# Calculated minimum direct gap and density of crystals of four elements

Using VASP 6.6.1 with PBE, we computed the minimum direct gap and density of 10 crystals of four elements, and the table reports the results.

| crystal | structure | minimum direct gap (eV) | density (g/cm³) |
|---|---|---|---|
| SiGePb2C4 | P3m1 | 0.30 | 7.86 |
| LaLuNb2O8 | I-4 | 3.91 | 6.52 |
| GaInCdO4 | R3m | 0.59 | 6.43 |
| CdHgC2O6 | R-3 | 2.27 | 5.75 |
| MgHgC2O6 | R-3 | 2.79 | 5.14 |
| Zr3TiSe2O6 | Pm | 1.10 | 5.14 |
| BaAl4PbTe8 | P422 | 1.70 | 5.04 |
| MgZn3CdSe5 | R3m | 0.92 | 4.74 |
| Sc2AlCu3O6 | C2/m | 2.25 | 4.61 |
| MgV2GeO8 | Amm2 | 0.82 | 3.83 |

Of all entries, SiGePb2C4 shows the highest density and MgV2GeO8 the lowest, at 7.86 g/cm³ and 3.83 g/cm³ respectively. For these crystals, knowing the minimum direct gap says little about the density. Taking only the 3 crystals that contain magnesium, the mean density comes to 4.57 g/cm³. Over all other entries it is 5.91 g/cm³. It is known that PBE usually gives slightly too large volumes and, as a result, slightly too low densities. These results do not indicate whether the crystals can all be made. Some of them have so far existed only on paper.